Electron affinity, surface energy, mean nearest-neighbour distance and minimum direct gap for films that contain germanium

Listed below are 14 films that contain germanium with their electron affinity, surface energy, mean nearest-neighbour distance and minimum direct gap. All values were calculated with PBE, using the unnamed code.

| crystal | crystal structure | film | electron affinity (eV) | surface energy (J/m²) | mean nearest-neighbour distance (Å) | minimum direct gap (eV) |
|---|---|---|---|---|---|---|
| GeSnO4(010) | Cmmm | 6.6 Å | 6.40 | 0.8 | 1.94 | 1.267 |
| Ge2Sn3C(11-20) | P3m1 | 4.1 Å | 4.04 | 0.4 | 2.38 | 0.614 |
| SiGeO4(100) | Cmmm | 12.3 Å | 5.42 | 1.0 | 1.78 | 2.590 |
| SiGeSnN4(010) | P2_1/m | 7.9 Å | 5.49 | 1.7 | 1.79 | 0.202 |
| BaLi2GeS4(100) | I-42m | 6.7 Å | 3.48 | 0.4 | 2.39 | 2.662 |
| SiGe2Pb(100) | Pmn2_1 | 8.4 Å | 4.40 | 0.7 | 2.51 | 0.334 |
| GeSn4C3(11-20) | R3m | 3.8 Å | 4.19 | 0.7 | 2.16 | 0.641 |
| Si2GeC(110) | Pmn2_1 | 12.7 Å | 4.41 | 1.4 | 2.01 | 0.228 |
| MgGeO3(0001) | R-3 | 9.3 Å | 2.14 | 0.9 | 1.91 | 3.756 |
| CaMgGe(110) | half-Heusler | 19.2 Å | 3.02 | 0.7 | 2.89 | 0.641 |
| GeO2(110) | rutile | 9.5 Å | 6.43 | 0.9 | 1.87 | 1.203 |
| HfGeO4(100) | Cmmm | 6.6 Å | 6.37 | 0.6 | 1.90 | 1.619 |
| ZnGeP2(110) | I-42d | 3.9 Å | 4.38 | 0.6 | 2.27 | 1.371 |
| Mg4SiGe(101) | P4/mmm | 10.9 Å | 2.87 | 0.6 | 2.72 | 0.518 |

The minimum direct gap ranges from 0.202 eV for SiGeSnN4(010) to 3.756 eV for MgGeO3(0001). No clear pattern links the minimum direct gap to the mean nearest-neighbour distance among these crystals. For Ge2Sn3C(11-20) and BaLi2GeS4(100) the mean nearest-neighbour distance is nearly equal, 2.38 Å against 2.39 Å, whilst the minimum direct gap is 0.614 eV against 2.662 eV. Mean minimum direct gap: 2.087 eV for the 5 crystals that contain oxygen, 0.801 eV for the rest.